**Density and lattice parameter a of crystals of space group Pm-3n**

This file holds density and lattice parameter a for 6 crystals of space group Pm-3n. The values come from SevenNet-0 calculations run in SevenNet 0.13.0. The column for mean atomic mass is taken from the formula. No calculation was needed for it.

| crystal | density (g/cm³) | a (Å) | mean atomic mass (u) |
|---|---|---|---|
| Nb3Hg | 10.63 | 5.311 | 120 |
| V3Ir | 10.45 | 4.786 | 86 |
| Cu3As | 8.28 | 4.741 | 66 |
| V3Rh | 7.78 | 4.779 | 64 |
| Mn3Ga | 8.36 | 4.533 | 59 |
| V3Co | 7.02 | 4.645 | 53 |

The lattice parameter a is largest for Nb3Hg and smallest for Mn3Ga. The values are 5.311 Å and 4.533 Å. Sorting by mean atomic mass roughly sorts by lattice parameter a too. Crystals with a higher mean atomic mass mostly have a larger lattice parameter a. Compare Cu3As and V3Rh. Cu3As has the higher mean atomic mass, 66 u against 64 u. But its lattice parameter a is smaller, 4.741 Å against 4.779 Å. The lattice parameter a increases step by step down the group: V3Co 4.645 Å, V3Rh 4.779 Å, V3Ir 4.786 Å.